We calculate the elastic constant C44, bulk modulus and density of 12 crystals of space group Pa-3 with PBEsol in VASP, and the following table reports the results. The column of mean atomic masses follows from the formulas and owes nothing to the calculations.

| crystal | mean atomic mass (u) | C44 (GPa) | bulk modulus (GPa) | density (g/cm³) |
|---|---|---|---|---|
| SiO2 | 20.0 | 215.77 | 330.61 | 4.5 |
| AlN | 20.5 | 100.74 | 189.97 | 3.4 |
| AlP | 29.0 | 51.43 | 85.66 | 2.6 |
| GeO2 | 34.9 | 155.47 | 256.81 | 6.6 |
| SnO2 | 50.2 | 109.77 | 211.59 | 7.5 |
| ZnSe2 | 74.4 | 38.88 | 68.18 | 6.1 |
| PbO2 | 79.7 | 67.78 | 150.59 | 10.2 |
| RuSe2 | 86.3 | 83.68 | 161.19 | 8.3 |
| NiTe2 | 104.6 | 37.71 | 93.63 | 8.3 |
| PtAs2 | 115.0 | 74.16 | 156.58 | 10.7 |
| OsSe2 | 116.1 | 95.31 | 181.84 | 11.0 |
| PtSe2 | 117.7 | 38.14 | 130.70 | 10.1 |

The bulk modulus and the elastic constant C44 largely move together: where the bulk modulus is higher, the elastic constant C44 is usually higher too. NiTe2 and ZnSe2 depart from the trend. With a bulk modulus of 93.63 GPa, NiTe2 exceeds ZnSe2 (68.18 GPa), yet the elastic constant C44 of NiTe2, 37.71 GPa, is lower than that of ZnSe2, 38.88 GPa.

PtSe2 and AlP form a further exception. PtSe2 has the higher bulk modulus (130.70 GPa against 85.66 GPa), but its elastic constant C44 of 38.14 GPa is lower than the 51.43 GPa of AlP. Averaged over the 4 crystals that contain oxygen, the elastic constant C44 is 137.20 GPa. For the rest of the table it is 65.01 GPa.